Each row is one of 10 crystals that contain molybdenum, with its electron mean free path at 300 K, shear modulus and Fermi velocity as calculated with PBEsol in the unnamed plane-wave code.

```
crystal            electron mean free path at 300 K (nm)  shear modulus (GPa)  mean Fermi velocity (×10⁵ m/s)
WMoGe (R3m)                                            3                47.70                            3.41
TiNbMo2 (P2/m)                                         4                57.32                            3.92
CuMo (P4/mmm)                                          6                63.86                            5.66
Ti2RuMo (Heusler)                                      7                72.96                            4.84
CuPtMo2 (Pmm2)                                         6                85.28                            3.72
NbMo3 (P2/m)                                          18               110.26                            7.33
NbMo3 (Fm-3m)                                         14               111.24                            6.82
NbWMo2 (F-43m)                                        15               117.80                            7.29
TaW2Mo (Heusler)                                      19               121.25                            7.88
IrRuWMo (Pmmm)                                         7               168.02                            6.15
```

Most of the time, the crystal with the longer electron mean free path at 300 K is also the one with the higher shear modulus. Not every pair fits. With 18 nm, NbMo3 (P2/m) has a longer electron mean free path at 300 K than IrRuWMo (7 nm), and still its shear modulus of 110.26 GPa is lower than that of IrRuWMo, 168.02 GPa. Of all the crystals here, IrRuWMo gives the highest shear modulus, 168.02 GPa, and WMoGe the lowest shear modulus, 47.70 GPa.